### Crystals of space group P3m1 that contain nitrogen: lattice parameter a and formation energy

CP2K 2026.2 calculations with PBEsol gave the lattice parameter a and formation energy of the 8 crystals of space group P3m1 that contain nitrogen tabulated below.

```
crystal	a (Å)	formation energy (eV/atom)
NbAlN2	3.15	-1.002
VPbSbN	3.29	-0.257
ZrTi3Nb2N6	3.06	-1.722
ZrHf3Nb2N6	3.16	-1.787
In3SbPN	4.05	0.165
HfTi2CN2	3.09	-1.679
Ga2InN3	3.31	-0.351
ZrNb2Mo3N6	3.12	-0.881
```

Formation energy and lattice parameter a tend to rise together: a higher formation energy mostly means a larger lattice parameter a. The tendency fails for HfTi2CN2 compared with ZrHf3Nb2N6: formation energy -1.679 eV/atom against -1.787 eV/atom, yet lattice parameter a 3.09 Å against 3.16 Å, so its lattice parameter a is smaller despite its higher formation energy. The lattice parameter a ranges from 3.06 Å for ZrTi3Nb2N6 to 4.05 Å for In3SbPN.